# Net spin moment per atom outside the frozen 4f shells and volume per atom of crystals of space group I4/mmm

A table of 18 crystals of space group I4/mmm is given below, with the net spin moment per atom outside the frozen 4f shells and volume per atom of each. These quantities were computed with PBE, and VASP 6.6.1 was used for the calculations.

```json
[
  {"crystal": "SmCr4Cd8", "net moment per atom, without frozen 4f (μB)": 0.000, "volume per atom (Å³)": 20.7},
  {"crystal": "ErMn4Al8", "net moment per atom, without frozen 4f (μB)": 0.000, "volume per atom (Å³)": 15.0},
  {"crystal": "TmV4Al8", "net moment per atom, without frozen 4f (μB)": 0.000, "volume per atom (Å³)": 16.5},
  {"crystal": "TmCr4Al8", "net moment per atom, without frozen 4f (μB)": 0.000, "volume per atom (Å³)": 15.4},
  {"crystal": "ErAl8Ni4", "net moment per atom, without frozen 4f (μB)": 0.000, "volume per atom (Å³)": 14.4},
  {"crystal": "HoGa4In4Ni4", "net moment per atom, without frozen 4f (μB)": 0.000, "volume per atom (Å³)": 17.1},
  {"crystal": "NdMn4Al8", "net moment per atom, without frozen 4f (μB)": 0.000, "volume per atom (Å³)": 15.5},
  {"crystal": "Sm2Mn10Ir", "net moment per atom, without frozen 4f (μB)": 0.000, "volume per atom (Å³)": 16.1},
  {"crystal": "Ho2Co4Cu2P5", "net moment per atom, without frozen 4f (μB)": 0.002, "volume per atom (Å³)": 13.9},
  {"crystal": "TbFeB2C2", "net moment per atom, without frozen 4f (μB)": 0.060, "volume per atom (Å³)": 9.6},
  {"crystal": "ErFe2Si3", "net moment per atom, without frozen 4f (μB)": 0.068, "volume per atom (Å³)": 15.1},
  {"crystal": "Tb12Cd3Fe2", "net moment per atom, without frozen 4f (μB)": 0.068, "volume per atom (Å³)": 27.4},
  {"crystal": "TmCo4Sn8", "net moment per atom, without frozen 4f (μB)": 0.131, "volume per atom (Å³)": 19.8},
  {"crystal": "DyAl8Fe4", "net moment per atom, without frozen 4f (μB)": 0.412, "volume per atom (Å³)": 14.6},
  {"crystal": "SmAl8Fe4", "net moment per atom, without frozen 4f (μB)": 0.425, "volume per atom (Å³)": 14.8},
  {"crystal": "NdGa8Fe4", "net moment per atom, without frozen 4f (μB)": 0.491, "volume per atom (Å³)": 15.1},
  {"crystal": "TbFe4Sb8", "net moment per atom, without frozen 4f (μB)": 0.782, "volume per atom (Å³)": 22.2},
  {"crystal": "DyFe8Co4", "net moment per atom, without frozen 4f (μB)": 1.830, "volume per atom (Å³)": 12.6}
]
```

If the volume per atom and the net spin moment per atom outside the frozen 4f shells of the crystals are compared, no clear pattern is found. A mean volume per atom of 19.7 Å³ is found for the 3 crystals that contain terbium, and one of 15.8 Å³ for all the others. The largest volume per atom in the table is found for Tb12Cd3Fe2 (27.4 Å³), and the smallest volume per atom for TbFeB2C2 (9.6 Å³). Whether all of these crystals can be made is not shown by calculations of this kind, and some of them exist only on paper.